The unnamed code was used to calculate minimum direct gap and effective hole mass at the HSE06+D3(BJ) level for 7 single layers, and the table reports the values obtained. The geometries are those obtained from an earlier relaxation with r2SCAN+D3(BJ).

```
crystal	minimum direct gap (eV)	hole mass (mₑ)
Pt2Sn3S10	2.595	0.57
Sn2O3	2.859	0.86
Sn4Se7S	1.608	0.34
GeBiTe3	2.027	0.63
Ge3As2P	2.395	1.27
ScSiSe3	2.239	0.30
TiGeTe6	0.853	0.14
```

Of all entries, Sn2O3 has the largest minimum direct gap, 2.859 eV, and TiGeTe6 the smallest, 0.853 eV. In general, where the minimum direct gap is larger, the effective hole mass is larger too.

The tendency does not hold for Pt2Sn3S10 compared with GeBiTe3. Although the minimum direct gap of Pt2Sn3S10 is larger (2.595 eV against 2.027 eV), its effective hole mass, 0.57 mₑ, is smaller than the 0.63 mₑ of GeBiTe3. Averaged over the 3 crystals that contain germanium, the minimum direct gap is 1.758 eV. Averaged over the rest, it is 2.325 eV.